**Results for films that contain hydrogen: ionisation energy and minimum direct gap**

The following table gives 17 films that contain hydrogen together with their ionisation energy and minimum direct gap, as obtained from PBEsol calculations run in Quantum ESPRESSO 7.5.

```
crystal          crystal structure                     film  ionisation energy (eV)  minimum direct gap (eV)
CsKH2(001)                       –  11 Å, Cs at the surface                    2.05                     2.34
Li4HN(001)                  I4_1/a                   12.3 Å                    2.46                     1.26
LaH3(110)                    Fm-3m                    7.8 Å                    2.76                     0.90
RbH(110)                 rock salt                    8.4 Å                    3.15                     2.62
BaH2(010)                     Pnma                    6.2 Å                    3.57                     2.64
Ca2OsH6(111)                 Fm-3m                    4.1 Å                    3.81                     2.70
Rb4HCl3(110)                P4/mmm                    6.5 Å                    3.96                     3.12
Na4H2ClF(11-20)                  –    7 Å, F at the surface                    3.98                     2.91
Ba2HF3(11-20)                  R3m                    8.7 Å                    4.07                     3.37
NaHO(010)                   P2_1/m                    8.4 Å                    4.24                     2.77
CaH2(010)                     Pnma                    7.1 Å                    4.35                     3.13
LaH2F(11-20)                P6/mmm                    4.1 Å                    4.82                     3.07
Na4H2ICl(11-20)                  –    7 Å, I at the surface                    5.27                     3.40
AlH3(11-20)                   R-3c                    8.8 Å                    6.44                     2.47
NaBH4(001)                P4_2/nmc                    8.7 Å                    6.73                     5.79
AlHO2(010)                    Pnma                    5.7 Å                    7.24                     4.43
KHF2(100)                   I4/mcm                   14.0 Å                    8.30                     6.89
```

Of all the crystals in the table, KHF2(100) has the largest minimum direct gap, at 6.89 eV, and LaH3(110) the smallest minimum direct gap, at 0.90 eV. As a rule, though not without exceptions, the crystals whose minimum direct gap is larger also have a higher ionisation energy. Look at Rb4HCl3(110) and AlH3(11-20) to see that the rule is not strict: Rb4HCl3(110) has a larger minimum direct gap (3.12 eV against 2.47 eV), but a lower ionisation energy (3.96 eV against 6.44 eV).